**Crystals that contain arsenic: effective hole mass and Poisson's ratio**

The workflow computed effective hole mass and Poisson's ratio for 20 crystals that contain arsenic. It used PBEsol as the method and VASP as the program. The results are collected in the following table.

| crystal | structure | hole mass (mₑ) | Poisson's ratio |
|---|---|---|---|
| AlGaSbAs | Cm | 0.11 | 0.2647 |
| Li4Mg3ZnAs4 | P-43m | 0.23 | 0.2007 |
| TiIrAs | half-Heusler | 0.42 | 0.3410 |
| Mg2Ge2SbAs2P | C2 | 0.14 | 0.3155 |
| Ca6As2PI3 | C2/m | 0.58 | 0.2418 |
| Mg6As3P | R-3m | 0.48 | 0.2360 |
| Cd2GeSnAsP3 | P1 | 0.09 | 0.2950 |
| Al4Sb2AsP | I-42m | 0.21 | 0.2740 |
| YAsO3 | R3m | 2.26 | 0.3663 |
| Al8As7P | Pmm2 | 0.24 | 0.2700 |
| Al4Sb2AsP | Pmm2 | 0.21 | 0.2738 |
| GaB3As4 | P-43m | 0.20 | 0.1913 |
| AlGa2As3 | Cm | 0.12 | 0.2520 |
| CaBiAsO6 | P312 | 3.71 | 0.2921 |
| Mg4AsBr5 | P-62m | 1.54 | 0.3564 |
| AlGa3InAs5 | Imm2 | 0.07 | 0.2612 |
| AlGa2Cd3As3Se3 | Cm | 0.10 | 0.3067 |
| Zn3Al3AsP2S3 | Cm | 0.33 | 0.2856 |
| Al4SbAs3 | P3m1 | 0.26 | 0.2769 |
| Ta2SbAsO8 | P1 | 1.11 | 0.2338 |

Of all crystals in the table, YAsO3 has the highest Poisson's ratio, with 0.3663. GaB3As4 has the lowest, with 0.1913. The Poisson's ratio does not follow the effective hole mass in any clear way here.